For 9 crystals that contain tin, the table gives densities of states near the Fermi level. The values come from revPBE calculations run in GPAW. Before these calculations, all structures had been relaxed with PBEsol. Only the mean atomic mass is not calculated. It is fixed by the formula.

```
crystal              DOS within 0.2 eV of the Fermi level (states/eV per atom)  mean atomic mass (u)
Cu2Ag2Au3Sn2 (P3m1)                                                       0.26                130.13
Cu3AgPd2Sn2 (R3m)                                                         0.33                 93.60
CuSn4 (Ccce)                                                              0.43                107.68
Ti2Ga2GeSn (P4mm)                                                         0.64                 71.09
V3Sn (Pm-3n)                                                              1.44                 67.88
Ni2Cu3AgSn2 (R3m)                                                         0.40                 81.66
Ca3Y3Sn2 (Pmmm)                                                           1.00                 78.05
PtSn (NiAs type)                                                          0.36                156.90
SnPb7 (P3m1)                                                              0.26                196.14
```

Split by whether they contain copper, the crystals differ in mean density of states near the Fermi level: 0.35 states/eV per atom for those 4, 0.74 states/eV per atom for the others. Crystals with a higher mean atomic mass mostly have a lower density of states near the Fermi level. CuSn4 and Cu3AgPd2Sn2 go against this: CuSn4 has the higher mean atomic mass of the two (107.68 u against 93.60 u), yet its density of states near the Fermi level is higher, 0.43 states/eV per atom against 0.33 states/eV per atom.